## Table of surface energy and work function, films that contain zirconium

Calculations with PBE in GPAW gave the surface energy and work function shown here. The set covers 8 films that contain zirconium.

```
crystal,crystal structure,film,surface energy (J/m²),work function (eV)
ZrCo6Ge6(10-11),P6/mmm,3.8 Å,1.428,4.56
ZrTiSi4(010),Amm2,7.2 Å,1.895,4.37
ZrNbSiB(11-20),R3m,6.8 Å,2.330,4.03
ZrAl2(10-10),P6_3/mmc,13.7 Å,1.663,3.81
Zr2NiP(010),P2_1/m,7.3 Å,1.985,3.57
ZrTiC2(110),P4/mmm,4.5 Å,1.550,3.34
ZrHf(11-20),WC type,9.7 Å,1.746,3.14
Zr2HfN3(010),Pmmn,9.2 Å,1.472,2.15
```

Plotted against the surface energy, the work function shows no clear pattern. The surface energy spans from 1.428 J/m² for ZrCo6Ge6(10-11) to 2.330 J/m² for ZrNbSiB(11-20).